**Band gap, lattice parameter c and mean nearest-neighbour distance of crystals of the CdI2 type that contain oxygen**

For 7 crystals of the CdI2 type that contain oxygen I calculated the band gap, lattice parameter c and mean nearest-neighbour distance with r2SCAN+D3(BJ), using VASP. The results are in the table.

```
crystal,band gap (eV),c (Å),mean nearest-neighbour distance (Å)
HfO2,5.058,4.59,2.087
GeO2,3.897,4.57,1.912
SnO2,2.521,4.51,2.094
NiO2,1.196,4.35,1.861
CoO2,0.000,4.28,1.857
PdO2,1.122,4.16,2.012
PtO2,1.588,4.06,2.034
```

The smallest lattice parameter c belonged to PtO2 (4.06 Å) and the largest lattice parameter c to HfO2 (4.59 Å). Crystals with a larger lattice parameter c mostly had a larger band gap as well. CoO2 and PtO2 did not fit this. The lattice parameter c of CoO2 was larger (4.28 Å against 4.06 Å), but its band gap was smaller, 0.000 eV against 1.588 eV. Down one group, the lattice parameter c decreased at each step, as the series NiO2 4.35 Å, PdO2 4.16 Å, PtO2 4.06 Å showed.